We calculated effective electron mass and band gap for 6 crystals that contain titanium with r2SCAN, using VASP. The table gives the results. The crystal structures were relaxed beforehand with PBE. The mean atomic mass is derived from the formula rather than computed.

| crystal | structure | electron mass (mₑ) | band gap (eV) | mean atomic mass (u) |
|---|---|---|---|---|
| KScTi2O6 | Amm2 | 4.673 | 2.86 | 28 |
| TiO2 | P3_221 | 1.226 | 3.78 | 27 |
| Mg2TiSnO6 | P4mm | 0.594 | 2.99 | 31 |
| Zr2TiSiO8 | P-4m2 | 0.464 | 2.60 | 32 |
| ZrTiGe2O6 | P4mm | 0.438 | 1.94 | 38 |
| Zr2TiGeO8 | P-4m2 | 0.423 | 1.68 | 36 |

The largest band gap is found for TiO2 and the smallest band gap for Zr2TiGeO8, at 3.78 eV and 1.68 eV. Crystals with a larger band gap mostly have a lower mean atomic mass. Against this tendency, Mg2TiSnO6 has a larger band gap than KScTi2O6 (2.99 eV against 2.86 eV) and still a higher mean atomic mass (31 u against 28 u). The 3 crystals that contain zirconium have a mean band gap of 2.07 eV, the others one of 3.21 eV.

These results say nothing about whether each crystal can be made, and some of them exist only as calculated structures.